Table of gap between filled and empty levels and maximum atomic spin moment for point defects in crystals that contain magnesium

The table lists the gap between filled and empty levels and maximum atomic spin moment of 7 point defects in crystals that contain magnesium. All values were calculated with B3LYP in VASP. The structures used here come from an earlier relaxation with r2SCAN.

| crystal | crystal structure | defect | gap between filled and empty levels (eV) | max. spin moment of an atom (μB) |
|---|---|---|---|---|
| MgCr2O4 | spinel | 25% Mn | 2.41 | 3.718 |
| KMgF3 | cubic perovskite | F vacancy, cell of 39 atoms | 2.36 | 0.042 |
| Mg4SiSnO8 | F-43m | Mg vacancy, cell of 27 atoms | 1.03 | 0.503 |
| MgTe | wurtzite | In-doped, cell of 36 atoms | 0.80 | 0.239 |
| Mg3ZnO4 | Cmmm | Zn vacancy, cell of 31 atoms | 0.00 | 0.236 |
| Mg2SeS | P-4m2 | P-doped, cell of 32 atoms | 0.00 | 0.307 |
| Mg4HfTiO8 | P222_1 | Mg vacancy (site 2 of 3), cell of 27 atoms | 0.00 | 0.546 |

The maximum atomic spin moment and the gap between filled and empty levels are not clearly related here.